This table collects our PBEsol results for the lattice thermal conductivity at 300 K and longitudinal speed of sound of 9 crystals of space group P3m1. We run all calculations in VASP 6.6.1.

```
crystal      lattice thermal conductivity at 300 K (W/(m K))  longitudinal speed of sound (km/s)
ZnCd2Te3                                                 4.8                                 3.4
AlBN2                                                   31.3                                11.5
MgZn2O3                                                 34.7                                 6.4
B2PN                                                    53.5                                12.2
Al6SbAs3P2                                              23.3                                 6.0
AlIn3P4                                                 30.8                                 5.2
LuYO3                                                    4.9                                 5.3
Al3Ga2InSb6                                             12.5                                 4.2
Al2GaSb3                                                31.8                                 4.5
```

The lattice thermal conductivity at 300 K is highest for B2PN, at 53.5 W/(m K), and lowest for ZnCd2Te3, at 4.8 W/(m K). In most cases, a higher lattice thermal conductivity at 300 K goes with a higher longitudinal speed of sound. The tendency does not hold for Al2GaSb3 and Al6SbAs3P2. Although Al2GaSb3 has the higher lattice thermal conductivity at 300 K of the two, 31.8 W/(m K) against 23.3 W/(m K), its longitudinal speed of sound of 4.5 km/s is lower than the 6.0 km/s of Al6SbAs3P2. The lattice thermal conductivity at 300 K of AlBN2 is 31.3 W/(m K) and that of Al2GaSb3 is 31.8 W/(m K), almost the same, yet the longitudinal speed of sound differs clearly, 11.5 km/s against 4.5 km/s.